**Calculated band gap and effective electron mass for crystals of three elements**

None of the numbers in this table were measured. They are the band gap and effective electron mass of 9 crystals of three elements, computed with mBJ in VASP. These calculations start from structures that had already been relaxed, using PBEsol rather than the method applied here.

| crystal | structure | band gap (eV) | electron mass (mₑ) |
|---|---|---|---|
| LiAg7O4 | C2/m | 0.949 | 0.9 |
| Ga2InN3 | P3m1 | 1.517 | 0.2 |
| Al3As2P | P3m1 | 2.116 | 0.4 |
| MgSiS3 | R-3 | 2.509 | 0.6 |
| NbGaO4 | Cmmm | 2.651 | 0.9 |
| Zn3TeO6 | R3 | 2.941 | 0.4 |
| ScIn3O6 | R3 | 4.040 | 0.4 |
| Na3LiO2 | Pn-3m | 5.282 | 0.6 |
| NaHO | Pbcm | 6.801 | 0.6 |

Among these crystals, no consistent link between the effective electron mass and the band gap stands out. The 6 crystals that contain oxygen have a mean band gap of 3.777 eV, while the rest average 2.047 eV.